Crystals that contain gold: densities of states near the Fermi level

We calculated the densities of states near the Fermi level of 11 crystals that contain gold with LDA (VWN), using FLEUR. The table shows the results. The crystal structures had been relaxed with PBEsol before these calculations. The mean atomic mass is taken from the formula, so it is not an output of the calculations.

```
crystal,structure,DOS within 0.2 eV of the Fermi level (states/eV per atom),mean atomic mass (u)
LuScGaAu,F-43m,0.700,121.65
MgAgAuSn,F-43m,0.312,111.96
Ag3Au,Cu3Au type,0.262,130.15
MnAu,CsCl type,0.715,125.95
CuAu3Bi4,P2/m,0.407,186.30
Li3Au,Fm-3m,0.338,54.45
YAu,CsCl type,0.616,142.94
InNiAu,P6_3/mmc,0.439,123.49
InAgAuPd3,P3m1,0.365,123.15
Zn2CrAu,P4/mmm,0.532,94.93
InNi3AuBi,P3m1,0.426,116.14
```

For these crystals, knowing the density of states near the Fermi level says little about the mean atomic mass. The highest density of states near the Fermi level belongs to MnAu, at 0.715 states/eV per atom, while Ag3Au has the lowest, at 0.262 states/eV per atom. The 3 crystals that contain silver have a mean density of states near the Fermi level of 0.313 states/eV per atom, while the others have one of 0.522 states/eV per atom.